## Computed volume per atom, c-axis Drude plasma energy, density and basal-plane product of resistivity and mean free path for crystals of space group R-3m that contain copper

The table we put together listed the volume per atom, c-axis Drude plasma energy, density and basal-plane product of resistivity and mean free path of 10 crystals of space group R-3m that contain copper, all calculated with PBEsol in VASP.

| crystal | volume per atom (Å³) | c-axis Drude plasma energy (eV) | density (g/cm³) | basal-plane product of resistivity and mean free path (×10⁻¹⁶ Ω m²) |
|---|---|---|---|---|
| CuAgSn | 18.801 | 4.7 | 8.5 | 10.4 |
| AlCoCu2 | 11.989 | 5.5 | 7.4 | 7.9 |
| AlNiCu2 | 11.950 | 4.6 | 7.4 | 7.2 |
| Al3Cu2 | 13.926 | 5.7 | 5.0 | 8.1 |
| Cu3Pt | 12.549 | 6.4 | 12.8 | 7.2 |
| NiCu | 10.769 | 4.6 | 9.4 | 5.7 |
| NiCuRu2 | 12.317 | 4.6 | 10.9 | 4.6 |
| InCuSn | 21.040 | 7.6 | 7.8 | 10.3 |
| CoCu2Ag | 12.596 | 6.3 | 9.7 | 7.7 |
| CoCu3 | 11.084 | 6.3 | 9.3 | 6.8 |

On the whole, basal-plane product of resistivity and mean free path and volume per atom moved together here. Where the basal-plane product of resistivity and mean free path was larger, the volume per atom was mostly larger. Take AlCoCu2 and Cu3Pt. AlCoCu2 had a larger basal-plane product of resistivity and mean free path (7.9 ×10⁻¹⁶ Ω m² vs. 7.2 ×10⁻¹⁶ Ω m²) but a smaller volume per atom (11.989 Å³ vs. 12.549 Å³), which went against the trend. Of all the crystals, InCuSn had the largest volume per atom, 21.040 Å³, and NiCu had the smallest volume per atom, 10.769 Å³.